## Calculated net spin moment per atom and formation energy for crystals that contain platinum

With PBE+U in VASP 6.6.1, the net spin moment per atom and formation energy were calculated for 8 crystals that contain platinum. The results are listed in the table. The mean atomic mass is not a result of the calculations. It follows from the formula.

```
crystal        structure  net moment per atom (μB)  formation energy (eV/atom)  mean atomic mass (u)
Gd4PdPt15         P4/mmm                     1.406                      -0.717                 183.1
NaFePtO3            Fddd                     0.000                      -1.096                  53.7
GdPt3Ru3As4        P-6m2                     0.000                      -0.395                 122.3
SrMn3Pt4O12         Im-3                     0.246                      -1.481                  61.2
EuPt3As           P4/nmm                     1.391                      -0.713                 162.4
Gd6Al4Pt13         Im-3m                     1.872                      -1.148                 156.0
Eu2In16Pd2Pt5       Cmmm                     0.576                      -0.473                 133.2
EuPt2C2             Fddd                     1.390                       0.333                 113.2
```

The net spin moment per atom and the mean atomic mass tend to rise together. A larger net spin moment per atom is mostly found with a higher mean atomic mass. SrMn3Pt4O12 is an exception. Its net spin moment per atom is larger than that of GdPt3Ru3As4 (0.246 μB against 0.000 μB). Yet its mean atomic mass, 61.2 u, is lower than that of GdPt3Ru3As4, 122.3 u. Gd4PdPt15 and EuPt2C2 have nearly the same net spin moment per atom: 1.406 μB and 1.390 μB. Their mean atomic mass differs clearly, 183.1 u against 113.2 u.